**Change in volume per atom and distance to the site's neighbours of point defects in crystals that contain aluminium**

The table below lists the change in volume per atom and distance to the site's neighbours of 11 point defects in crystals that contain aluminium. All values were calculated with PET-OMat-S+D3(BJ) in UPET 0.3.1.

| crystal | crystal structure | defect | change in volume (%) | mean distance to neighbours (Å) |
|---|---|---|---|---|
| AlSbSe3 | P3m1 | 25% Ti | -2.24 | 2.594 |
| CaAl2O4 | P2_1/m | 12.5% P | 20.45 | 2.476 |
| AlGa5Sb6 | C222 | 16.7% Si | -4.80 | 2.422 |
| NaAlO2 | R-3m | Pb-doped, +1.2% biaxial strain in the (0001) plane, cell of 28 atoms | 2.34 | 2.245 |
| ScAl2GaN4 | Pm | Mg-doped, +3% biaxial strain in the (010) plane, cell of 32 atoms | -0.33 | 2.079 |
| ScAl2InO6 | R3 | Ti-doped, cell of 40 atoms | -1.05 | 2.020 |
| ScAlGa2N4 | P-42m | 12.5% C | 1.43 | 2.011 |
| BaAlSiH | P3m1 | Zn-doped, +0.5% biaxial strain in the (0001) plane, cell of 36 atoms | -0.23 | 1.765 |
| NaAlH2CO5 | Imma | P-doped, cell of 40 atoms | 3.23 | 1.764 |
| AlBPN | P-6m2 | Si-doped, cell of 36 atoms | -2.48 | 1.706 |
| Al2O3 | C2/m | 8.33% Si | -2.02 | 1.659 |

For this set of crystals, the distance to the site's neighbours does not follow the change in volume per atom in any obvious way.